## Crystals of two elements: minimum direct gaps

For 9 crystals of two elements, minimum direct gaps as calculated with PBE+U using VASP 6.6.1. Prior structure relaxation: PBEsol. The mean atomic mass is not calculated but taken from the formula.

```
crystal          mean atomic mass (u)  minimum direct gap (eV)
NiF2 (rutile)                      32                     5.45
ZrO2 (P4_2/nmc)                    41                     4.17
MgS (P6_3mc)                       28                     3.49
TiO2 (I4_1/amd)                    27                     3.09
TiO2 (P4_2/nmc)                    27                     2.92
Ta2O5 (Cmmm)                       63                     2.81
V2O5 (Pmmn)                        26                     2.64
CuCl (I4_1/amd)                    49                     2.42
Nb2O5 (Cmmm)                       38                     2.25
```

NiF2 has the largest minimum direct gap (5.45 eV), and Nb2O5 has the smallest minimum direct gap (2.25 eV). No clear link between minimum direct gap and mean atomic mass appears here.